Calculations with r2SCAN in GPAW 26.7.0 gave band gap and volume per atom for 9 crystals of 5 elements, as tabulated below. Mean atomic mass is taken from the formula and is not an output of the calculations.

| crystal | structure | mean atomic mass (u) | band gap (eV) | volume per atom (Å³) |
|---|---|---|---|---|
| CsKNaAlH6 | F-43m | 23 | 2.846 | 14.5 |
| SrLaCuBO5 | P4bm | 42 | 0.000 | 12.5 |
| KLaZrHfO6 | I-4 | 54 | 4.403 | 13.7 |
| SrTiSnPbO6 | F-43m | 56 | 3.451 | 12.8 |
| Ti4NbW2MoSi8 | Amm2 | 61 | 0.000 | 14.8 |
| BaZrHfPbO6 | I-4 | 71 | 3.809 | 14.4 |
| Li2HgSiTeSe3 | Cm | 76 | 1.270 | 25.7 |
| Ta2Nb2WMoP6 | Amm2 | 84 | 0.000 | 15.4 |
| Cu4Hg2GeSnSe8 | Amm2 | 92 | 0.000 | 24.1 |

In most pairs of crystals, the one with the higher mean atomic mass also has the larger volume per atom. An exception: SrTiSnPbO6 has a mean atomic mass of 56 u against 23 u for CsKNaAlH6, so the higher value, but a volume per atom of 12.8 Å³ against 14.5 Å³, which is smaller. Values of volume per atom range from 12.5 Å³ for SrLaCuBO5 to 25.7 Å³ for Li2HgSiTeSe3. The 4 crystals that contain oxygen have a mean volume per atom of 13.3 Å³. The others average 18.9 Å³.